The minimum direct gap, electron affinity and ionisation energy of films with (010) faces

The table lists the minimum direct gap, electron affinity and ionisation energy of 11 films with (010) faces. All values were calculated with PBE in GPAW. These calculations start from structures relaxed with LDA.

```json
[
  {"crystal": "ZnCdSb3I(010)", "crystal structure": "Cc", "film": "15.0 Å", "minimum direct gap (eV)": 0.4, "electron affinity (eV)": 4.2, "ionisation energy (eV)": 4.6},
  {"crystal": "Ge2Sb2Se5(010)", "crystal structure": "Cm", "film": "11.2 Å", "minimum direct gap (eV)": 0.6, "electron affinity (eV)": 3.8, "ionisation energy (eV)": 4.3},
  {"crystal": "Al2Ga3P5(010)", "crystal structure": "Cm", "film": "5.7 Å", "minimum direct gap (eV)": 0.7, "electron affinity (eV)": 5.1, "ionisation energy (eV)": 5.5},
  {"crystal": "GaIn2AsP2(010)", "crystal structure": "Imm2", "film": "12.2 Å", "minimum direct gap (eV)": 1.1, "electron affinity (eV)": 3.9, "ionisation energy (eV)": 5.0},
  {"crystal": "ZnCd2Te2Se(010)", "crystal structure": "Imm2", "film": "6.5 Å", "minimum direct gap (eV)": 1.3, "electron affinity (eV)": 3.8, "ionisation energy (eV)": 5.1},
  {"crystal": "HfSiO4(010)", "crystal structure": "Cmmm", "film": "12.9 Å", "minimum direct gap (eV)": 1.7, "electron affinity (eV)": 5.5, "ionisation energy (eV)": 7.2},
  {"crystal": "GaAl3As4(010)", "crystal structure": "Cm", "film": "9.9 Å", "minimum direct gap (eV)": 1.7, "electron affinity (eV)": 3.9, "ionisation energy (eV)": 5.4},
  {"crystal": "Ta2O5(010)", "crystal structure": "Cmmm", "film": "19.4 Å", "minimum direct gap (eV)": 2.0, "electron affinity (eV)": 4.6, "ionisation energy (eV)": 5.6},
  {"crystal": "Mg2CdHg2Te3S2(010)", "crystal structure": "Cm", "film": "4.4 Å", "minimum direct gap (eV)": 2.3, "electron affinity (eV)": 3.4, "ionisation energy (eV)": 5.6},
  {"crystal": "Si2N2O(010)", "crystal structure": "Cmc2_1", "film": "5.5 Å", "minimum direct gap (eV)": 3.0, "electron affinity (eV)": 3.1, "ionisation energy (eV)": 6.1},
  {"crystal": "ZrHfO4(010)", "crystal structure": "Pc", "film": "15.0 Å", "minimum direct gap (eV)": 3.6, "electron affinity (eV)": 3.6, "ionisation energy (eV)": 7.1}
]
```

At the top of the range in ionisation energy stands HfSiO4(010), with 7.2 eV. At the bottom stands Ge2Sb2Se5(010), with 4.3 eV. As a tendency, the ionisation energy is higher in crystals whose minimum direct gap is larger. This does not hold for every pair. The tendency fails for Mg2CdHg2Te3S2(010) and HfSiO4(010). Of the two, Mg2CdHg2Te3S2(010) has the larger minimum direct gap, with 2.3 eV against 1.7 eV. But the ionisation energy of Mg2CdHg2Te3S2(010) is lower: 5.6 eV against 7.2 eV. The tendency also fails for ZnCd2Te2Se(010) and Al2Ga3P5(010). Of the two, ZnCd2Te2Se(010) has the larger minimum direct gap, 1.3 eV against 0.7 eV. Even so, its ionisation energy of 5.1 eV is lower than the value of 5.5 eV for Al2Ga3P5(010). If only the 4 crystals that contain oxygen are counted, the mean ionisation energy is 6.5 eV. The other crystals give a mean of 5.1 eV.